For 10 films with (110) faces, I calculated the density of states near the Fermi level and work function with PBEsol in SIESTA. The results are in the table below. The calculations used crystal structures that had previously been relaxed with r2SCAN.

\begin{tabular}{lrrrr}
\hline
crystal & crystal structure & film & DOS within 0.2 eV of the Fermi level (states/eV per atom) & work function (eV) \\
\hline
PdPt2(110) & I4/mmm & 7.8 Å & 1.85 & 5.518 \\
Pd8Mo(110) & I4/mmm & 11.6 Å & 0.95 & 4.868 \\
Ta8Au(110) & I4/mmm & 13.6 Å & 0.98 & 4.398 \\
Ba2FeBiO6(110) & Fm-3m & 11.7 Å & 0.06 & 4.232 \\
ScInAu2(110) & Heusler & 9.5 Å & 0.61 & 4.020 \\
Ru2Mo(110) & C2/m & 10.5 Å & 1.01 & 3.934 \\
MgSc(110) & CsCl type & 15.1 Å & 1.42 & 3.195 \\
Zr4AgAu(110) & P4/mmm & 9.2 Å & 1.38 & 3.192 \\
SrSi2(110) & I4\_1/amd & 14.0 Å & 0.34 & 3.036 \\
YAg(110) & CsCl type & 15.2 Å & 0.81 & 2.850 \\
\hline
\end{tabular}

The density of states near the Fermi level ranges from 0.06 states/eV per atom for Ba2FeBiO6(110) to 1.85 states/eV per atom for PdPt2(110). The density of states near the Fermi level does not follow the work function in any clear way here.